The table below gives the mean nearest-neighbour distance and maximum zone-centre phonon frequency without LO shift for 9 crystals of space group Pm-3m. All numbers come from PBE calculations run in Quantum ESPRESSO 7.5.

<table>
<tr><th>crystal</th><th>mean nearest-neighbour distance (Å)</th><th>max. phonon at Γ, no LO shift (cm⁻¹)</th></tr>
<tr><td>YB6</td><td>1.8256</td><td>1330.9</td></tr>
<tr><td>Mg3CdF8</td><td>2.2105</td><td>467.9</td></tr>
<tr><td>Ca3SnSe</td><td>2.9569</td><td>309.4</td></tr>
<tr><td>Ca3SnO</td><td>2.6217</td><td>279.6</td></tr>
<tr><td>Ca3PCl3</td><td>2.8536</td><td>259.5</td></tr>
<tr><td>Mg4Se3S</td><td>2.7214</td><td>228.8</td></tr>
<tr><td>La3YN</td><td>2.8331</td><td>209.0</td></tr>
<tr><td>La4SbAs3</td><td>3.1464</td><td>150.7</td></tr>
<tr><td>Ba3CaBr8</td><td>3.2275</td><td>126.6</td></tr>
</table>

The maximum zone-centre phonon frequency without LO shift and the mean nearest-neighbour distance seem to move in opposite directions. There may be exceptions to this. One exception can be seen when Ca3SnSe is compared with Mg4Se3S. Ca3SnSe has the higher maximum zone-centre phonon frequency without LO shift, 309.4 cm⁻¹ against 228.8 cm⁻¹. But its mean nearest-neighbour distance is larger, 2.9569 Å against 2.7214 Å.